Notes on sheets that contain bismuth: effective electron mass, effective hole mass and ionisation energy

This table gives the effective electron mass, effective hole mass and ionisation energy of 7 sheets that contain bismuth. The values are results of calculations with LDA in VASP.

| crystal | form | electron mass (mₑ) | hole mass (mₑ) | ionisation energy (eV) |
|---|---|---|---|---|
| Bi2TeSe2 | single layer | 0.1 | 0.7 | 6.07 |
| Ge2Bi2Se5 | single layer | 0.1 | 0.7 | 5.61 |
| Bi2Te3 | single layer | 0.1 | 0.2 | 5.55 |
| Bi2Te2S | 2 layers | 0.1 | 0.3 | 5.31 |
| SnBi2Te4 | single layer | 0.1 | 0.2 | 5.23 |
| SnBiSbTe4 | single layer | 0.1 | 0.1 | 5.14 |
| GeBi2Te4 | 2 layers | 0.1 | 0.2 | 4.93 |

A trend is visible. Crystals with a higher ionisation energy mostly show a larger effective hole mass. Bi2Te3 is an exception. Its ionisation energy is higher than that of Bi2Te2S (5.55 eV against 5.31 eV). Yet its effective hole mass, 0.2 mₑ, is smaller than that of Bi2Te2S, 0.3 mₑ. At the top of the range lies Bi2TeSe2, with an ionisation energy of 6.07 eV. At the bottom lies GeBi2Te4, with 4.93 eV.